Computed formation energy, band gap and volume per atom for crystals of 5 elements

The table lists formation energy, band gap and volume per atom for 11 crystals of 5 elements, calculated with LDA in CP2K 2026.2.

```json
[
  {"crystal": "Ga2In2BiSbP2", "structure": "P3m1", "formation energy (eV/atom)": -0.013, "band gap (eV)": 0.0, "volume per atom (Å³)": 26.9},
  {"crystal": "ScAl4GaIn2N8", "structure": "Cm", "formation energy (eV/atom)": -1.203, "band gap (eV)": 2.2, "volume per atom (Å³)": 12.0},
  {"crystal": "Cd2Sn2TeSe2S", "structure": "Pmm2", "formation energy (eV/atom)": -0.380, "band gap (eV)": 0.0, "volume per atom (Å³)": 24.3},
  {"crystal": "ZnCuAgSnS4", "structure": "I-4", "formation energy (eV/atom)": -0.520, "band gap (eV)": 0.0, "volume per atom (Å³)": 20.2},
  {"crystal": "AlGaIn2As2P2", "structure": "Cmm2", "formation energy (eV/atom)": -0.319, "band gap (eV)": 0.6, "volume per atom (Å³)": 23.5},
  {"crystal": "Sn4Pb6Te6SeS3", "structure": "C2", "formation energy (eV/atom)": -0.373, "band gap (eV)": 0.0, "volume per atom (Å³)": 28.7},
  {"crystal": "TiMoTeSe2S", "structure": "Pm", "formation energy (eV/atom)": -0.822, "band gap (eV)": 0.0, "volume per atom (Å³)": 20.7},
  {"crystal": "Sn3PbTeSe2S", "structure": "Pmmm", "formation energy (eV/atom)": -0.392, "band gap (eV)": 0.0, "volume per atom (Å³)": 26.4},
  {"crystal": "Cd2Hg8TeSeS8", "structure": "Pm", "formation energy (eV/atom)": -0.315, "band gap (eV)": 0.0, "volume per atom (Å³)": 25.9},
  {"crystal": "BiSbTeSeS", "structure": "P2/m", "formation energy (eV/atom)": -0.212, "band gap (eV)": 0.4, "volume per atom (Å³)": 27.4},
  {"crystal": "Zn2CdHgSe2S2", "structure": "Pm", "formation energy (eV/atom)": -0.577, "band gap (eV)": 0.3, "volume per atom (Å³)": 23.0}
]
```

The table shows a tendency for formation energy to follow volume per atom. Crystals with a larger volume per atom mostly have a higher formation energy. Compare Sn3PbTeSe2S and AlGaIn2As2P2: volume per atom is 26.4 Å³ and 23.5 Å³, formation energy is -0.392 eV/atom and -0.319 eV/atom. So Sn3PbTeSe2S has the larger volume per atom but the lower formation energy. The highest formation energy in the table belongs to Ga2In2BiSbP2 (-0.013 eV/atom), the lowest to ScAl4GaIn2N8 (-1.203 eV/atom).

Calculated with LDA, band gaps usually come out smaller than in experiment. With LDA, volumes usually come out slightly below measured values, and densities slightly above.